## Calculated density of states near the Fermi level and Fermi velocity for crystals that contain indium

For 11 crystals that contain indium, the density of states near the Fermi level and Fermi velocity given below were calculated with rSCAN using VASP. A relaxation with PBE preceded these calculations and fixed the structures. The mean atomic mass is not a result of the calculations. It follows from the formula.

| crystal | structure | mean atomic mass (u) | DOS within 0.2 eV of the Fermi level (states/eV per atom) | mean Fermi velocity (×10⁵ m/s) |
|---|---|---|---|---|
| InHF | half-Heusler | 44.9 | 0.550 | 3.3 |
| CrInCN | P4/mmm | 48.2 | 0.378 | 4.7 |
| In2CO | R3m | 64.4 | 0.196 | 3.7 |
| InNi2Sb | Immm | 88.5 | 0.515 | 4.9 |
| InCu | P4/mmm | 89.2 | 0.344 | 11.6 |
| InBSb2 | R3m | 92.3 | 0.184 | 4.5 |
| In2TeS | R-3m | 97.3 | 0.506 | 6.9 |
| InPd | CsCl type | 110.6 | 0.337 | 10.7 |
| InAg | P4/mmm | 111.3 | 0.331 | 12.9 |
| InSb | Pmmn | 118.3 | 0.406 | 11.3 |
| InAuSb2 | R3m | 138.8 | 0.626 | 6.0 |

InAuSb2 has the highest density of states near the Fermi level in the table, 0.626 states/eV per atom, and InBSb2 the lowest, 0.184 states/eV per atom. In this table, the density of states near the Fermi level and the Fermi velocity show no clear relation.